## The density and mean nearest-neighbour distance of crystals of space group Cm

We calculated the density and mean nearest-neighbour distance of 17 crystals of space group Cm with LDA in GPAW, and the results are listed below. The mean atomic mass is included for reference and follows from the formula alone.

```
crystal        density (g/cm³)  mean atomic mass (u)  mean nearest-neighbour distance (Å)
B4AsP3                     3.7                    26                                 1.95
TaNbWAsP2                 10.7                    99                                 2.49
AlGaPN                     4.0                    35                                 2.05
SiGeN2O                    3.8                    29                                 1.71
Al4AsP3                    2.8                    34                                 2.36
Pt5Mo                     20.2                   179                                 2.70
AlIn2B3As6                 5.4                    62                                 2.18
Ga4AsP3                    4.5                    56                                 2.36
ZrHf2Se2S4                 6.2                    82                                 2.54
Si5Ge3Sn4                  4.3                    69                                 2.43
SiGe                       4.0                    50                                 2.37
Al2InBi2As                 6.2                   110                                 2.57
ZnCd2SeS2                  5.3                    72                                 2.38
AlGa2InSb2As2              5.3                    84                                 2.51
AlGa3In2As6                5.3                    76                                 2.46
SiGe18Sn                   5.3                    73                                 2.43
B4As3P                     4.9                    37                                 2.00
```

Looking down the density column, the largest value belongs to Pt5Mo (20.2 g/cm³) and the smallest to Al4AsP3 (2.8 g/cm³). A higher density mostly goes with a higher mean atomic mass here, although the trend is not strict. Not every crystal fits, though. AlIn2B3As6 has a higher density than AlGa2InSb2As2 (5.4 g/cm³ against 5.3 g/cm³), yet a lower mean atomic mass (62 u against 84 u).